### Ionisation energy and minimum direct gap of films with (010) faces

The ionisation energy and minimum direct gap shown here were calculated for 15 films with (010) faces with GPAW 26.7.0 at the PBE level.

| crystal | crystal structure | film | ionisation energy (eV) | minimum direct gap (eV) |
|---|---|---|---|---|
| ZrO2(010) | – | 8 Å, Zr at the surface | 3.7 | 2.017 |
| CsRbAu2Se2(010) | – | 11 Å, Rb at the surface | 4.0 | 1.542 |
| Cs3RbNa2Au6Se6(010) | – | 11 Å, Na at the surface | 4.3 | 1.427 |
| SiGe2Pb(010) | Cm | 4.2 Å | 4.6 | 0.727 |
| GeSnS2(010) | Cm | 5.9 Å | 4.7 | 1.113 |
| AlGa2Sb2As(010) | Imm2 | 4.3 Å | 4.9 | 1.080 |
| AlGaInAs3(010) | Imm2 | 6.2 Å | 5.0 | 0.854 |
| BiSb3Te5Se(010) | Cm | 4.3 Å | 5.0 | 1.510 |
| AlGa2N3(010) | Imm2 | 14.3 Å | 5.9 | 2.108 |
| CsGeBr2Cl(010) | Cm | 12.0 Å | 5.9 | 2.612 |
| AlInO3(010) | Cc | 6.1 Å | 6.4 | 2.059 |
| HfSnO4(010) | Cmmm | 13.8 Å | 7.3 | 1.803 |
| BaF2(010) | Pnma | 4.1 Å | 7.5 | 6.198 |
| CaMgF4(010) | Cmmm | 10.7 Å | 8.0 | 5.707 |
| YF3(010) | Pnma | 6.9 Å | 9.1 | 7.085 |

Crystals with higher ionisation energies mostly have larger minimum direct gaps as well. AlGaInAs3(010) and ZrO2(010) go against this. AlGaInAs3(010) has the higher ionisation energy (5.0 eV against 3.7 eV), yet its minimum direct gap, 0.854 eV, is smaller than that of ZrO2(010), 2.017 eV.